## Computed values for crystals that contain selenium: density, maximum zone-centre phonon frequency without LO shift and volume per atom

I calculated the density, maximum zone-centre phonon frequency without LO shift and volume per atom of 11 crystals that contain selenium with MACE-MPA-0, using MACE 0.3.16, and put the results in the table below. The average atomic mass is fixed by the formula, so it doesn't depend on the calculations.

| crystal | structure | mean atomic mass (u) | density (g/cm³) | max. phonon at Γ, no LO shift (cm⁻¹) | volume per atom (Å³) |
|---|---|---|---|---|---|
| ZrTi3Se8 | Cmmm | 72.22 | 4.9 | 240.93 | 24.41 |
| Mg2Mn4SeS5 | P3m1 | 42.30 | 3.0 | 331.71 | 23.47 |
| MnCrSe2 | Imm2 | 66.22 | 5.7 | 191.02 | 19.42 |
| SnSeO5 | Pnma | 39.67 | 3.8 | 877.03 | 17.47 |
| NbCrSe4 | Cmmm | 76.80 | 5.7 | 215.24 | 22.45 |
| ZnCd2NiSe4 | Pm | 83.10 | 5.4 | 200.56 | 25.54 |
| InGe2Sb3Se8 | C222 | 89.79 | 5.7 | 169.13 | 26.28 |
| GaCuSeO | P3m1 | 57.06 | 5.5 | 304.45 | 17.09 |
| Pb2TeSe | P3m1 | 155.24 | 6.2 | 110.24 | 41.44 |
| Ti2SnPbSe6 | P4/mmm | 89.55 | 6.1 | 221.39 | 24.43 |
| Na3AlSeC | Ima2 | 31.16 | 2.5 | 622.79 | 20.37 |

Of all the entries, SnSeO5 comes out with the highest maximum zone-centre phonon frequency without LO shift (877.03 cm⁻¹), while the lowest maximum zone-centre phonon frequency without LO shift belongs to Pb2TeSe (110.24 cm⁻¹). The mean atomic mass and the maximum zone-centre phonon frequency without LO shift run against each other fairly well: a higher mean atomic mass mostly means a lower maximum zone-centre phonon frequency without LO shift, with some exceptions. It doesn't hold for every pair. For Ti2SnPbSe6 I get a mean atomic mass of 89.55 u and a maximum zone-centre phonon frequency without LO shift of 221.39 cm⁻¹, for MnCrSe2 a mean atomic mass of 66.22 u and a maximum zone-centre phonon frequency without LO shift of 191.02 cm⁻¹, so Ti2SnPbSe6 has the higher mean atomic mass but its maximum zone-centre phonon frequency without LO shift is higher.